The following table summarises mean nearest-neighbour distances for 9 crystals of space group Pmmm. The values were computed in MACE 0.3.16 at the MACE-MPA-0 level. The mean atomic mass is not a result of the calculations but follows from the formula.

```
crystal,mean nearest-neighbour distance (Å),mean atomic mass (u)
CsSnI2Br,3.295,117.06
BaMgGa4,2.741,73.42
FeCo2Pt3,2.668,126.49
HfTi3Si4,2.623,54.30
Ti3NbSi2Ge2,2.611,54.74
Ti3TaSi2Ge2,2.606,65.75
Ti3VSi2Ge2,2.577,49.50
Al4CoNi3,2.483,42.87
CoNiSiGe,2.442,54.59
```

Crystals with a higher mean atomic mass tend to have a larger mean nearest-neighbour distance as well, though not without exceptions. The tendency does not hold for Ti3TaSi2Ge2 compared with HfTi3Si4. With mean atomic mass values of 65.75 u and 54.30 u, their mean nearest-neighbour distances are 2.606 Å and 2.623 Å, so the mean nearest-neighbour distance of Ti3TaSi2Ge2 is smaller. Likewise, the tendency is not followed by CoNiSiGe and Ti3VSi2Ge2. A higher mean atomic mass is found for CoNiSiGe than for Ti3VSi2Ge2 (54.59 u and 49.50 u, respectively), while the mean nearest-neighbour distance of CoNiSiGe, at 2.442 Å, is smaller than that of Ti3VSi2Ge2, at 2.577 Å. With one element moved down its group and the rest kept, the mean nearest-neighbour distance varies without a consistent direction (Ti3VSi2Ge2 2.577 Å, Ti3NbSi2Ge2 2.611 Å, Ti3TaSi2Ge2 2.606 Å).